# Calculated electron affinity and band gap of films with (001) faces

Calculated with revTPSS in VASP 6.6.1, the electron affinity and band gap of 8 films with (001) faces are collected in the table below. Prior to the calculations, each structure was relaxed with r2SCAN.

```
crystal      crystal structure    film  electron affinity (eV)  band gap (eV)
PbF2(001)                 Pnma  11.5 Å                    1.82          4.444
Al2O3(001)                C2/m  10.9 Å                    3.54          3.020
InI(001)                  Cmcm  11.7 Å                    3.46          1.843
PbS(001)             rock salt  11.9 Å                    3.00          1.497
Ag4WO4(001)             I4/mmm   9.7 Å                    3.76          1.449
AlSiP3(001)               Pnma   6.1 Å                    3.92          1.286
SiGeO4(001)            P-42_1m  16.8 Å                    5.01          1.269
SnO2(001)             P4_2/mnm   8.0 Å                    5.62          0.707
```

Of all entries, PbF2(001) has the largest band gap at 4.444 eV, while SnO2(001) has the smallest at 0.707 eV. As a general tendency, a larger electron affinity goes with a smaller band gap in this table. Against the tendency, Al2O3(001) shows a larger electron affinity than PbS(001) (3.54 eV vs. 3.00 eV), while its band gap is larger (3.020 eV vs. 1.497 eV).